# Computed values for crystals that contain germanium: elastic constant C11, elastic constant C13, minimum optical phonon frequency and bulk modulus

We look at 14 crystals that contain germanium in this table. The columns hold the elastic constant C11, elastic constant C13, minimum optical phonon frequency and bulk modulus. Every value was calculated with MACE 0.3.16 using MACE-MPA-0.

```
crystal     structure  C11 (GPa)  C13 (GPa)  min. optical phonon at Γ (cm⁻¹)  bulk modulus (GPa)
BaIrGe         P4/nmm         87       10.1                             54.6                  27
Ge3Sn5C4         P3m1        109       44.3                             15.3                  66
Ge3Sn3P8         R-3m         98       50.4                            -25.9                  69
GePb6C5          P31m        111       39.2                             51.1                  69
Si5Ge5Sn2        P3m1        114       42.9                             37.3                  70
Mn3GaFe3Ge       P4mm        136      101.2                            118.7                 108
PrMn2Ge2C      P4/mmm        239       76.1                             47.9                 119
ZnCdGePbO6         R3        246       81.6                             92.7                 134
Pd6SiGeSn         P-6        190      122.4                             46.2                 137
Mn2Co2SiGe      P-6m2        328       59.3                            -65.7                 145
NbRh6Ge6       P6/mmm        268      128.8                           -102.7                 187
Pt6SiGe2          P-6        220      168.1                            -51.9                 190
HfGe2SnO8       I-4m2        326      133.8                            107.9                 191
TaCo6SiGe         P-6        318      143.1                            -44.7                 202
```

There is a trend here. As the elastic constant C13 goes up, the bulk modulus tends to go up too. Expect some exceptions. The trend does not hold for every pair. Compare Mn3GaFe3Ge with Mn2Co2SiGe. The elastic constant C13 of Mn3GaFe3Ge is 101.2 GPa, that of Mn2Co2SiGe is 59.3 GPa. But the bulk modulus of Mn3GaFe3Ge is lower, at 108 GPa against 145 GPa.

In this set, Pt6SiGe2 has the highest elastic constant C13: 168.1 GPa. BaIrGe lies at the other end, with 10.1 GPa. In this table, 3 crystals contain carbon. Their mean elastic constant C13 is 53.2 GPa. The remaining crystals average 94.7 GPa.

Look for negative numbers in the phonon frequencies. They are imaginary frequencies, written with a minus sign. When one appears, the structure is not stable as it stands.